### On the Debye temperature, band gap and shear modulus of crystals that contain selenium

Calculations with VASP at the PBEsol level furnish the Debye temperature, band gap and shear modulus of the 21 crystals that contain selenium collected in the following table.

| crystal | structure | elastic Debye temperature (K) | band gap (eV) | shear modulus (GPa) |
|---|---|---|---|---|
| MgZn2Se3 | I-4m2 | 258 | 1.569 | 22.62 |
| Zn4Se3S | P-43m | 288 | 1.387 | 29.62 |
| Al2In2SeS3 | Pm | 264 | 1.336 | 21.68 |
| CsBiSe2 | R-3m | 180 | 0.992 | 19.16 |
| Cd4SeS3 | Cm | 205 | 0.858 | 16.44 |
| Li2Cu2TeSe | P4mm | 248 | 0.724 | 20.67 |
| Mg2ZnCdSe4 | C2/m | 309 | 0.433 | 35.78 |
| Co2SbAsSe2 | P2_1 | 437 | 0.381 | 90.85 |
| Cd3HgSeS3 | P3m1 | 191 | 0.300 | 16.17 |
| Sb4Te3Se3 | C2/m | 197 | 0.000 | 20.98 |
| Hg3SeS2 | P3m1 | 157 | 0.000 | 15.12 |
| Hg5TeSeS3 | R3m | 149 | 0.000 | 14.04 |
| HgSe | wurtzite | 145 | 0.000 | 13.99 |
| HfSe | WC type | 340 | 0.000 | 85.17 |
| CdHgTeSe | P3m1 | 149 | 0.000 | 13.45 |
| La2SeS | P4/mmm | 283 | 0.000 | 39.57 |
| RhSe2 | Pa-3 | 345 | 0.000 | 59.33 |
| HgCdSe2 | Pmn2_1 | 160 | 0.000 | 14.58 |
| GaAgHg2Se3S | Cm | 177 | 0.000 | 16.61 |
| Hg6SeS5 | P3m1 | 162 | 0.000 | 15.61 |
| SnPb2SeS2 | I4/mmm | 232 | 0.000 | 30.89 |

There is a general tendency for the shear modulus to be higher in those crystals whose Debye temperature is higher. The tendency does not hold for Al2In2SeS3 and SnPb2SeS2. Although the Debye temperature of Al2In2SeS3 is higher (264 K as against 232 K), its shear modulus of 21.68 GPa is lower than the 30.89 GPa of SnPb2SeS2.